# Surface energy and mean nearest-neighbour distance of films with (001) faces

The table below lists 13 films with (001) faces with their surface energy and mean nearest-neighbour distance, all calculated with PET-OMat-S in UPET.

```
crystal        crystal structure    film  surface energy (J/m²)  mean nearest-neighbour distance (Å)
ZrN(001)               rock salt   9.2 Å                    1.2                                 2.22
Ni(001)                      fcc  21.1 Å                    2.4                                 2.47
NiCu(001)                   C2/m   4.2 Å                    1.9                                 2.45
In(001)                      fcc  21.6 Å                    0.3                                 3.36
LaS(001)               rock salt  14.5 Å                    0.5                                 2.89
Co2MoB4(001)                Immm   6.2 Å                    2.3                                 1.93
HfSnSe4(001)              I4_1/a   3.4 Å                    0.3                                 2.62
Co6Ru(001)                  C2/m  11.0 Å                    2.7                                 2.44
Al4Co(001)                  I4/m   5.7 Å                    1.1                                 2.54
OsS2(001)                   Pa-3   8.5 Å                    1.3                                 2.24
InI(001)                    Cmcm   9.3 Å                    0.1                                 3.23
Ta2NbSi6(001)               C222   6.6 Å                    2.0                                 2.58
Co(001)                      fcc   8.7 Å                    2.6                                 2.46
```

There is a tendency for the mean nearest-neighbour distance to be smaller where the surface energy is higher. Compare Ni(001) with ZrN(001): at 2.4 J/m² against 1.2 J/m², the surface energy of Ni(001) is higher, while its mean nearest-neighbour distance of 2.47 Å is larger than the 2.22 Å of ZrN(001).